Calculated data: shear modulus, Debye temperature and mean nearest-neighbour distance of 12 crystals that contain germanium. Method: r2SCAN+rVV10. Program: VASP 6.6.1.

| crystal | structure | shear modulus (GPa) | elastic Debye temperature (K) | mean nearest-neighbour distance (Å) |
|---|---|---|---|---|
| GeC | zinc blende | 159 | 747 | 1.98 |
| Si5Ge2C | P-42m | 77 | 593 | 2.14 |
| ZrGeN2 | R-3m | 102 | 572 | 2.29 |
| Si3Ge | P-4m2 | 66 | 549 | 2.37 |
| Si5Ge3 | P-43m | 64 | 506 | 2.37 |
| Ni3Ge | Cu3Au type | 101 | 490 | 2.49 |
| SiGe | zinc blende | 64 | 477 | 2.40 |
| GeSnN2 | R-3m | 79 | 474 | 2.29 |
| SiGe3 | P-4m2 | 59 | 420 | 2.42 |
| SiGe7 | P-43m | 57 | 397 | 2.43 |
| SiGeSn2 | P-4m2 | 39 | 304 | 2.62 |
| Ge3Te2Se | P3m1 | 27 | 238 | 2.76 |

For shear modulus, the top value is 159 GPa, for GeC. The bottom value is 27 GPa, for Ge3Te2Se. There is a tendency here. Crystals with a higher shear modulus usually have a higher Debye temperature.

An example that breaks the trend is GeSnN2, whose shear modulus of 79 GPa is higher than the 64 GPa of Si5Ge3, but whose Debye temperature of 474 K is lower than the 506 K of Si5Ge3. Mean shear modulus: 61 GPa for the 7 crystals that contain silicon, 94 GPa for the rest.